Consider the 14 indium-doped crystals in the table below, whose distance to the site's neighbours and substitution energy have been obtained from PET-OMat-S calculations run in UPET.

```
crystal,crystal structure,defect,mean distance to neighbours (Å),substitution energy (eV)
ScZnAlO4,R3m,"In-doped, −3% biaxial strain in the (0001) plane, cell of 28 atoms",2.096,1.72
AlN,wurtzite,"In-doped, cell of 36 atoms",2.120,3.56
Mg2SiSnN4,I-4,"In-doped, +3% biaxial strain in the (001) plane, cell of 32 atoms",2.137,4.83
MgZnAl4O8,Cm,"In-doped, cell of 28 atoms",2.196,3.12
CoNiSi4,R-3m,"In-doped, cell of 24 atoms",2.475,1.36
CaSi2,R-3m,"In-doped, cell of 24 atoms",2.561,0.74
SiGe2Sn,R3m,"In-doped, cell of 28 atoms",2.612,0.31
ZnBeSe2,I-42d,"In-doped, cell of 32 atoms",2.641,1.40
Si3Ge12Sn,Pm,"In-doped, cell of 32 atoms",2.658,0.86
ZnSnAs2,I-42d,"In-doped, cell of 32 atoms",2.669,0.24
CdBr2,–,"In-doped, sheet, cell of 36 atoms",2.759,0.72
Ti2Ga,P6_3/mmc,"In-doped, cell of 36 atoms",2.894,1.01
Mg3Pb3SeS5,P3m1,"In-doped, cell of 48 atoms",2.919,0.37
CaMg2Bi2,P-3m1,"In-doped, cell of 30 atoms",3.045,0.94
```

The substitution energy is highest for In-doped Mg2SiSnN4, at 4.83 eV, and lowest for In-doped ZnSnAs2, at 0.24 eV. Broadly speaking, the crystals with a higher substitution energy are those with a smaller distance to the site's neighbours, though the link is a tendency rather than a rule. In-doped Ti2Ga and In-doped SiGe2Sn go against this tendency. In-doped Ti2Ga has the higher substitution energy (1.01 eV against 0.31 eV), yet its distance to the site's neighbours is larger: 2.894 Å against 2.612 Å. If we split the table, the 3 crystals that contain aluminium come to a mean substitution energy of 2.80 eV, and the remaining ones to 1.16 eV. All defects considered here are neutral, and their energies are given for atoms exchanged with the pure elements.